**Films that contain silicon, calculated work function and density of states near the Fermi level**

Below are work function and density of states near the Fermi level of 9 films that contain silicon. All values come from PBE calculations in GPAW. Structural relaxation preceded these calculations and was done with PBEsol.

| crystal | crystal structure | film | work function (eV) | DOS within 0.2 eV of the Fermi level (states/eV per atom) |
|---|---|---|---|---|
| ZrTiSi2(010) | Pmn2_1 | 20.1 Å | 2.63 | 0.46 |
| ZrSi(010) | Pnma | 7.5 Å | 3.54 | 0.46 |
| CaSi2(10-11) | R-3m | 16.1 Å | 3.84 | 0.35 |
| Ti2Si3Ge(100) | C2 | 8.4 Å | 4.20 | 0.46 |
| TaWSi2Ge2(010) | Amm2 | 9.3 Å | 4.26 | 0.57 |
| Pt4Si2GePb(100) | – | 7 Å, Pb at the surface | 4.35 | 0.41 |
| WSiC2(11-20) | P3m1 | 9.3 Å | 4.55 | 0.35 |
| Si3Ge2C(11-20) | P3m1 | 7.3 Å | 4.57 | 0.22 |
| SiSn(11-20) | NiAs type | 3.8 Å | 4.77 | 0.62 |

The density of states near the Fermi level varies without clear regard to the work function. The density of states near the Fermi level is highest for SiSn(11-20), at 0.62 states/eV per atom, and lowest for Si3Ge2C(11-20), at 0.22 states/eV per atom.